## Gap between filled and empty levels and maximum atomic spin moment in point defects in crystals that contain selenium

This entry collects gap between filled and empty levels and maximum atomic spin moment for 6 point defects in crystals that contain selenium. None of the values is measured: I calculated all of them in Quantum ESPRESSO with PBEsol.

```
crystal      crystal structure                                      defect  gap between filled and empty levels (eV)  max. spin moment of an atom (μB)
Li4PbSe2I2              P4/mmm                                      25% Sb                                      0.27                             0.210
GeSeS                       Cc                                    8.33% Sb                                      0.29                             0.216
Mg4Se3S                     Pm  Mg vacancy (site 4 of 4), cell of 31 atoms                                      0.00                             0.308
CdSeO3                    Pnma                                     4.17% N                                      0.54                             0.449
Cs2TiCu2Se4           P4_2/mcm                  Mn-doped, cell of 36 atoms                                      0.33                             3.479
Cd5SeS4                     Cm                  Mn-doped, cell of 30 atoms                                      0.47                             3.978
```

The gap between filled and empty levels ranges from 0.00 eV for the Mg vacancy in Mg4Se3S to 0.54 eV for CdSeO3 with 4.17% N. Where one crystal has a larger maximum atomic spin moment than another, its gap between filled and empty levels is usually larger too. The Mg vacancy in Mg4Se3S has a larger maximum atomic spin moment than Li4PbSe2I2 with 25% Sb (0.308 μB against 0.210 μB), yet its gap between filled and empty levels is smaller: 0.00 eV against 0.27 eV.